### Computed density, band gap, formation energy and mean nearest-neighbour distance across crystals that contain cadmium

The table lists density, band gap, formation energy and mean nearest-neighbour distance for 10 crystals that contain cadmium, all calculated with PBE in VASP.

```
crystal,density (g/cm³),band gap (eV),formation energy (eV/atom),mean nearest-neighbour distance (Å)
Mg14AlCd (P-6m2),2.25,0.000,-0.015,3.1178
LiCdAg2 (Heusler),7.69,0.000,-0.179,2.8641
CdCu2 (P6_3/mmc),8.84,0.000,0.009,2.6319
Mg6CdSn (P4/mmm),3.49,0.000,-0.099,3.1435
ZnCdO2 (R3m),5.96,0.000,-1.169,2.0489
ZnCd3O4 (P-6m2),6.39,0.000,-1.049,2.2108
Cd4TeSe2S (Amm2),5.24,0.160,-0.559,2.6513
Cd2TeSe (Cm),5.43,0.397,-0.524,2.7387
Zn5Cd2SeS6 (R3m),4.39,0.676,-0.710,2.3970
Zn2CdSe3 (Imm2),5.21,0.819,-0.672,2.5139
```

Mg6CdSn has the largest mean nearest-neighbour distance, at 3.1435 Å. ZnCdO2 has the smallest, at 2.0489 Å. Where the formation energy is higher, the mean nearest-neighbour distance tends to be larger as well. The trend fails for CdCu2 and LiCdAg2. Although the formation energy of CdCu2 is higher (0.009 eV/atom, against −0.179 eV/atom), its mean nearest-neighbour distance is smaller, at 2.6319 Å against 2.8641 Å. As a rule, PBE underestimates band gaps relative to measurement.